For 10 crystals of space group P2/m that contain nitrogen, I calculated the lattice parameter b, formation energy and density with PBEsol in Quantum ESPRESSO. The results are in the table below.

```
crystal      b (Å)  formation energy (eV/atom)  density (g/cm³)
Zr3Hf3CN5   3.2125                     -1.8292           10.506
ZrHf2MoN4   3.1699                     -1.5872           11.221
Hf3Nb3CN5   3.1479                     -1.4785           11.200
YSc2GaN4    3.1957                     -1.4521            5.427
YAl5N6      2.9829                     -1.2896            4.537
Nb6CN5      3.1013                     -1.1216            8.355
V6CN5       2.8862                     -1.0974            6.315
Hf3Mo3CN5   3.1228                     -1.0583           11.637
Ta6CN5      3.1134                     -1.0279           15.307
ScAlGaInN4  3.0849                     -0.7963            6.261
```

In the table, Zr3Hf3CN5 has the largest lattice parameter b and V6CN5 the smallest lattice parameter b, with values of 3.2125 Å and 2.8862 Å respectively. The lattice parameter b and the formation energy tend to move in opposite directions: crystals with a larger lattice parameter b mostly show a lower formation energy.

An exception can be seen in Hf3Mo3CN5, whose lattice parameter b (3.1228 Å) is larger than that of YAl5N6 (2.9829 Å), while its formation energy (-1.0583 eV/atom) is higher than that of YAl5N6 (-1.2896 eV/atom). A further exception concerns Ta6CN5 and V6CN5: Ta6CN5 has the larger lattice parameter b of the two (3.1134 Å against 2.8862 Å), yet its formation energy is higher than that of V6CN5 (-1.0279 eV/atom against -1.0974 eV/atom). The 4 crystals that contain hafnium have a mean lattice parameter b of 3.1633 Å, the others one of 3.0607 Å.

It is worth keeping in mind that not all of these crystals are necessarily possible to make. Calculations like these cannot tell, and some exist only on paper.